### Table of density, minimum direct gap and formation energy for crystals that contain silicon

The table lists 19 crystals that contain silicon. For each one it gives the density, minimum direct gap and formation energy. All values were calculated with r2SCAN in VASP.

```
crystal        structure  density (g/cm³)  minimum direct gap (eV)  formation energy (eV/atom)
HfSiO4              Cmmm             7.44                      2.5                     -3.2241
Si3Bi4             P-43m             6.97                      0.4                      0.3095
Zn4SiSnO8          F-43m             5.96                      2.1                     -1.8925
VCoSi       half-Heusler             5.88                      1.4                     -0.5417
ZnCu2SiTe4         I-42m             5.71                      0.6                     -0.2342
CdCu2SiSe4         I-42m             5.40                      0.7                     -0.4757
Zn4Si3GeN8           P-4             5.24                      3.5                     -0.8368
SiGe2Sn            I-42d             4.92                      0.8                      0.0388
SiGe2                 Pm             4.40                      0.8                      0.0157
TiSi3O8             Cmmm             4.26                      2.2                     -2.9577
ZnAl2SiN4             Pm             4.07                      3.0                     -1.2730
ZnSiO3              Amm2             3.63                      3.5                     -2.4074
HfSi2CO8              P3             3.47                      5.4                     -2.5228
ZrSiS4          I4_1/amd             3.23                      2.0                     -1.1947
Li8SiSnO8           Amm2             3.15                      4.1                     -2.3245
SnSiO4            P6_3mc             2.62                      3.8                     -2.1760
ZrSi2GeO8             P3             2.58                      5.3                     -2.7902
ZrSiO4              P321             2.50                      5.2                     -3.1838
SiGeO4            P6_3mc             2.43                      5.1                     -2.3394
```

SiGeO4 has the lowest density of all entries. HfSiO4 has the highest density. As a rule, a higher density comes with a smaller minimum direct gap. There may be exceptions. Take HfSiO4 and SiGe2Sn. The density of HfSiO4 is higher (7.44 g/cm³ vs. 4.92 g/cm³), but its minimum direct gap is larger (2.5 eV vs. 0.8 eV). This goes against the trend. Split the table into two groups. The 3 crystals that contain zirconium have a mean density of 2.77 g/cm³. The rest have a mean of 4.72 g/cm³.